## Formation energy, density and mean nearest-neighbour distance of crystals of space group I-42d

For 19 crystals of space group I-42d, the formation energy, density and mean nearest-neighbour distance were calculated with PET-OMat-S in UPET, and the table gathers the results.

```
crystal  formation energy (eV/atom)  density (g/cm³)  mean nearest-neighbour distance (Å)
Zn2TeSe                      -0.581             5.29                                 2.54
CuBSe2                       -0.108             5.60                                 2.17
MgZnTe2                      -0.669             4.47                                 2.72
CuGeP2                       -0.058             4.31                                 2.29
KGaTe2                       -0.678             3.96                                 2.88
CuSiP2                       -0.139             3.53                                 2.27
ZnGeSb2                      -0.003             5.35                                 2.67
CdSnP2                       -0.112             4.64                                 2.56
CuPbP2                        0.139             6.05                                 2.37
GaAlP2                       -0.524             3.15                                 2.38
AgGaS2                       -0.518             4.54                                 2.38
NaGaSe2                      -0.860             3.76                                 2.56
Mg2TeSe                      -1.057             3.47                                 2.66
SiGe2Sn                       0.045             4.75                                 2.50
ZnSnP2                       -0.211             4.40                                 2.44
CaGeN2                       -0.686             4.29                                 2.02
CuSnP2                       -0.027             4.69                                 2.35
InCuSe2                      -0.436             5.51                                 2.50
ZnSnSb2                      -0.050             5.41                                 2.73
```

Sorting the table by density reveals a broad trend: crystals with a higher density mostly have a higher formation energy too. One pair that goes against it is Zn2TeSe and CuGeP2. Although Zn2TeSe has the higher density, 5.29 g/cm³ compared with 4.31 g/cm³, its formation energy of -0.581 eV/atom is lower than the -0.058 eV/atom of CuGeP2. The same holds for MgZnTe2 compared with CuSiP2. Although MgZnTe2 has a higher density (4.47 g/cm³ versus 3.53 g/cm³), its formation energy of -0.669 eV/atom is lower than the value of -0.139 eV/atom for CuSiP2. Mg2TeSe has the lowest formation energy in the set, -1.057 eV/atom, while that of CuPbP2 is the highest, at 0.139 eV/atom. Replacing one element, step by step, by the one below it in the same group raises the formation energy throughout: CuSiP2 -0.139 eV/atom, CuGeP2 -0.058 eV/atom, CuSnP2 -0.027 eV/atom, CuPbP2 0.139 eV/atom.